This table gives calculated values of the band gaps for 8 crystals that contain germanium. The calculations were carried out with HSE06@PBE in GPAW. The crystal structures were relaxed beforehand with a different method, PBEsol. The column for mean atomic mass comes from the chemical formula alone and not from the calculations.

| crystal | structure | band gap (eV) | mean atomic mass (u) |
|---|---|---|---|
| ZrGe3O8 | I-42m | 3.54 | 36.43 |
| Ge2N2O | Cc | 4.13 | 37.85 |
| Zn3In2GeO8 | Cm | 2.63 | 44.74 |
| CdGeO3 | R-3c | 2.69 | 46.61 |
| Zr2HfGeO8 | Pmm2 | 2.45 | 46.80 |
| SiGeSn2N4 | Cm | 1.18 | 49.27 |
| ZrHfGe2O6 | Pmm2 | 2.39 | 51.10 |
| CsGeBr3 | cubic perovskite | 0.78 | 89.05 |

A higher mean atomic mass usually goes together with a smaller band gap in this table. The comparison of Ge2N2O with ZrGe3O8 runs against this pattern. Although Ge2N2O has a higher mean atomic mass (37.85 u versus 36.43 u), its band gap of 4.13 eV is larger than that of ZrGe3O8 (3.54 eV). The values of band gap span the interval between CsGeBr3, at 0.78 eV, and Ge2N2O, at 4.13 eV.